Computed distance to the site's neighbours and change in volume per atom of point defects in crystals that contain zirconium

The following table gives the distance to the site's neighbours and change in volume per atom of 6 point defects in crystals that contain zirconium. The values are results of WC calculations carried out in Quantum ESPRESSO.

```
crystal     crystal structure   defect  mean distance to neighbours (Å)  change in volume (%)
ZrTi2PdSi4                 Pm   25% Ge                            2.668                  2.55
BaZrO3       cubic perovskite  16.7% P                            2.602                 11.30
ZrHf2TiN4                P2/m    25% O                            2.323                  0.84
ZrHf3N4                  Pmmm    25% C                            2.266                  2.01
Zr4HfN5                I4/mmm   25% Ti                            2.223                 -3.57
ZrH                  P4_2/mmc   25% Hf                            2.004                 -1.13
```

The change in volume per atom and the distance to the site's neighbours broadly go together: crystals whose change in volume per atom is larger mostly have a larger distance to the site's neighbours. A departure from this is found for BaZrO3 with 16.7% P and ZrTi2PdSi4 with 25% Ge. Although the change in volume per atom of BaZrO3 with 16.7% P is larger (11.30 % versus 2.55 %), its distance to the site's neighbours is smaller (2.602 Å versus 2.668 Å). The change in volume per atom ranges from -3.57 % for Zr4HfN5 with 25% Ti to 11.30 % for BaZrO3 with 16.7% P.